Using GPAW and LDA, the volume per atom, Young's modulus and bulk modulus were calculated for 10 crystals that contain boron, as listed in the table below.

| crystal | structure | volume per atom (Å³) | Young's modulus (GPa) | bulk modulus (GPa) |
|---|---|---|---|---|
| B2PN | R3m | 8.52 | 464.02 | 234 |
| WB2 | P6/mmm | 8.49 | 441.85 | 355 |
| YB2 | P6/mmm | 11.52 | 384.60 | 182 |
| BAs | wurtzite | 13.28 | 312.39 | 149 |
| AlGa2BP4 | P-42m | 17.61 | 157.36 | 106 |
| InBP2 | P-4m2 | 17.09 | 146.73 | 107 |
| GaCu2BSe4 | I-4 | 18.48 | 107.89 | 92 |
| BAs | P-6m2 | 17.62 | 101.62 | 64 |
| In2BAsP2 | I-4m2 | 20.25 | 91.69 | 86 |
| BPSe4 | I-4 | 21.42 | 52.99 | 35 |

Of all the crystals listed, WB2 comes out with the highest bulk modulus (355 GPa), while BPSe4 has the lowest (35 GPa). The bulk modulus mostly falls as the volume per atom rises. GaCu2BSe4 does not fit this tendency. Its volume per atom is larger than that of BAs (P-6m2) (18.48 Å³ against 17.62 Å³), yet its bulk modulus is higher (92 GPa against 64 GPa).